**Point defects in crystals that contain silicon and their maximum gap near the Fermi level and change in volume per atom**

The table lists the maximum gap near the Fermi level and change in volume per atom of 9 point defects in crystals that contain silicon, calculated with PBEsol in the unnamed plane-wave code.

| crystal | crystal structure | defect | max. gap near the Fermi level (eV) | change in volume (%) |
|---|---|---|---|---|
| Si6Ge7Sn | C2 | 8.33% B | 0.4 | -3.117 |
| Si3GeO8 | P2/m | In-doped, cell of 48 atoms | 3.5 | 3.755 |
| Si4SnC5 | Cm | Ga-doped, cell of 50 atoms | 0.9 | -1.081 |
| CdAg2SiS4 | Pmn2_1 | Zn-doped, cell of 32 atoms | 1.1 | -1.700 |
| MgSiN2 | Pna2_1 | Mn-doped, cell of 32 atoms | 2.0 | 0.013 |
| CdSiSnO5 | C2/c | In-doped, cell of 32 atoms | 1.6 | 3.707 |
| Ca2SiO4 | I4/mmm | Sb-doped, cell of 35 atoms | 2.7 | 7.227 |
| SiO2 | rutile | Mg-doped, cell of 48 atoms | 5.2 | 1.949 |
| MgZnSi2O6 | R3 | 7.14% V | 2.4 | 0.875 |

Of all crystals listed, Mg-doped SiO2 has the largest maximum gap near the Fermi level (5.2 eV), while Si6Ge7Sn with 8.33% B has the smallest maximum gap near the Fermi level (0.4 eV). There is a tendency for the maximum gap near the Fermi level to be larger where the change in volume per atom is larger. In-doped CdSiSnO5 and MgZnSi2O6 with 7.14% V run against this tendency. In-doped CdSiSnO5 has the larger change in volume per atom of the two (3.707 % against 0.875 %), yet its maximum gap near the Fermi level is smaller (1.6 eV against 2.4 eV). Averaged over the 5 crystals that contain oxygen, the maximum gap near the Fermi level is 3.1 eV, against 1.1 eV for the rest.